# The mean nearest-neighbour distance and density of crystals that contain sodium

For 17 crystals that contain sodium, the mean nearest-neighbour distance and density were calculated with r2SCAN+D3(BJ) in GPAW 26.7.0, and the results are collected in the following table. No calculation enters the mean atomic mass, which is fixed by the formula of each crystal.

| crystal | mean atomic mass (u) | mean nearest-neighbour distance (Å) | density (g/cm³) |
|---|---|---|---|
| NaBiF4 (R-3m) | 51.33 | 2.33 | 5.80 |
| NaHgP (P6_3mc) | 84.85 | 2.63 | 5.68 |
| Na2Ag2TeSe (P4mm) | 78.05 | 2.89 | 5.65 |
| NaBiS2 (R-3m) | 74.02 | 2.84 | 5.26 |
| NaAg3I4 (P-43m) | 106.78 | 2.87 | 4.81 |
| Na3AgBr4 (Pm-3m) | 62.06 | 2.92 | 4.13 |
| NaAgCl2 (P4/mmm) | 50.44 | 2.76 | 3.98 |
| NaAg3Cl4 (P-43m) | 61.05 | 2.59 | 3.76 |
| CsNaS (P4/nmm) | 62.65 | 3.07 | 3.52 |
| Na3SbS4 (I-43m) | 39.87 | 2.55 | 2.98 |
| Na3As (Fm-3m) | 35.97 | 3.03 | 2.79 |
| Na4HF3 (Pm-3m) | 18.75 | 2.31 | 2.54 |
| Na3PS4 (I-43m) | 28.52 | 2.34 | 2.31 |
| Na4H3F (Pm-3m) | 14.25 | 2.34 | 1.84 |
| Na3LiCl4 (P-43m) | 27.21 | 2.49 | 1.71 |
| KNaH2 (P4/mmm) | 16.03 | 2.62 | 1.48 |
| KNa3H4 (Pm-3m) | 14.01 | 2.51 | 1.47 |

The mean atomic mass tends to be higher where the density is higher. Comparison of NaBiF4 with NaAg3I4 shows a departure from this pattern. The density of NaBiF4 is higher (5.80 g/cm³ compared with 4.81 g/cm³), whereas its mean atomic mass is lower (51.33 u compared with 106.78 u). Since density is the mean atomic mass divided by the volume per atom, the heavier atoms of NaAg3I4 are outweighed by the space they occupy. The volume per atom is 36.90 Å³ for NaAg3I4 and 14.68 Å³ for NaBiF4, and this difference accounts for the lower density of NaAg3I4. Another deviation is observed for NaAgCl2 and CsNaS. Of the two, the higher density belongs to NaAgCl2, at 3.98 g/cm³ against 3.52 g/cm³, whereas the mean atomic mass of NaAgCl2 is lower, at 50.44 u against 62.65 u. That CsNaS is less dense than NaAgCl2, although its atoms are heavier, is due to the greater room they occupy. Each atom in CsNaS takes up 29.59 Å³ on average, as against 21.04 Å³ in NaAgCl2. When the 4 crystals that contain hydrogen are taken separately, their densities average 1.83 g/cm³. The other crystals average 4.03 g/cm³.